### Calculated work function and density of states near the Fermi level of films that contain arsenic

Using VASP, I obtained the work function and density of states near the Fermi level of 9 films that contain arsenic at the PBEsol level. These calculated values are listed in the table. The structures used here had been relaxed with PBE in advance.

```
crystal          crystal structure    film  work function (eV)  DOS within 0.2 eV of the Fermi level (states/eV per atom)
NaSn2As2(11-20)               R-3m   4.1 Å                 4.3                                                      0.467
Mn2As(001)                  P4/nmm  19.0 Å                 3.6                                                      0.917
BaNi2As2(110)                 C2/m  11.8 Å                 4.2                                                      0.607
CoNiAs2(11-20)               P-3m1   5.4 Å                 4.9                                                      0.805
Ta2AsP(010)                   Imm2   6.8 Å                 4.8                                                      0.511
AgAs2(001)                    Pnnm  11.3 Å                 4.2                                                      0.334
ZnSiAsP(11-20)                 R3m   9.7 Å                 4.9                                                      0.244
HfNi4As2(001)             P4_2/mnm   9.4 Å                 4.6                                                      0.814
CoAuAs2(11-20)               P-3m1   7.7 Å                 5.0                                                      0.662
```

The work function ranges from 3.6 eV for Mn2As(001) to 5.0 eV for CoAuAs2(11-20). Knowing the density of states near the Fermi level of a crystal here gives no clear indication of its work function.